Below, the density and lattice parameter a are listed for 18 crystals of the Cu3Au type. These values were obtained from calculations with PBE in VASP 6.6.1. The mean atomic mass is listed for reference. It follows from the formula and is not a result of the calculations.

```
crystal	mean atomic mass (u)	density (g/cm³)	a (Å)
PdB3	35	6.5	3.28
BaO3	46	4.7	4.02
HfB3	53	8.9	3.40
HfO3	57	10.4	3.31
CsCl3	60	3.1	5.02
BSe3	62	5.6	4.20
Mn3Ag	68	7.4	3.94
Y3N	70	5.4	4.42
Nb3Si	77	7.6	4.07
Pd3C	83	10.1	3.79
Ru3Te	108	11.6	3.96
Ag3Os	128	12.7	4.07
Hf3H	134	11.8	4.23
BiSb3	144	8.3	4.85
Hf3Cu	150	12.6	4.29
BBi3	159	9.6	4.80
Os3Br	163	17.5	3.95
BaOs3	177	15.6	4.23
```

Where the density is higher, the mean atomic mass is mostly higher too. Against this tendency, HfB3 has a higher density than Y3N (8.9 g/cm³ against 5.4 g/cm³) and still a lower mean atomic mass (53 u against 70 u).

That Y3N is less dense than HfB3, despite its heavier atoms, follows from the room they take up: 21.64 Å³ per atom, compared with 9.80 Å³. Density equals mean atomic mass divided by volume per atom, and the difference in volume is the larger effect here. Of all crystals listed, Os3Br has the highest density, at 17.5 g/cm³, and CsCl3 the lowest, at 3.1 g/cm³. The 3 crystals that contain osmium have a mean density of 15.3 g/cm³, and the others one of 8.2 g/cm³.

It should be borne in mind that PBE usually gives slightly larger volumes than measured, and therefore slightly low densities.